Table of substitution energy and maximum atomic spin moment for point defects in crystals that contain cobalt

Listed here are 10 point defects in crystals that contain cobalt together with their substitution energy and maximum atomic spin moment, which were obtained from PBEsol calculations in GPAW.

| crystal | crystal structure | defect | substitution energy (eV) | max. spin moment of an atom (μB) |
|---|---|---|---|---|
| LaCoCuSi2 | I-4m2 | Mn-doped, cell of 25 atoms | 0.6 | 2.9 |
| Co23B6 | Fm-3m | Fe-doped, cell of 29 atoms | -0.4 | 2.7 |
| FeCo | CsCl type | Sn-doped, cell of 32 atoms | 0.3 | 2.7 |
| FeCo2Si | Heusler | Ru-doped, cell of 32 atoms | 0.2 | 2.7 |
| TaNbCo4 | F-43m | Mn-doped, cell of 24 atoms | -0.1 | 1.3 |
| Co3Ru | P6_3/mmc | Ir-doped, cell of 24 atoms | -0.3 | 1.1 |
| Ti3AlCo4 | Im-3m | Sn-doped, cell of 32 atoms | 1.1 | 0.6 |
| AlCo | R-3m | Ru-doped, cell of 32 atoms | -0.1 | 0.6 |
| Al2CoNi | P4/mmm | Ga-doped, cell of 32 atoms | 1.8 | 0.5 |
| Co2Mo | I4_1/amd | Ta-doped, −1.2% biaxial strain in the (001) plane, cell of 24 atoms | -0.8 | 0.5 |

A mean maximum atomic spin moment of 0.6 μB is found for the 3 entries that contain aluminium, while the remaining entries give 2.0 μB. For these entries, knowing the maximum atomic spin moment does not allow the substitution energy to be judged in any clear way.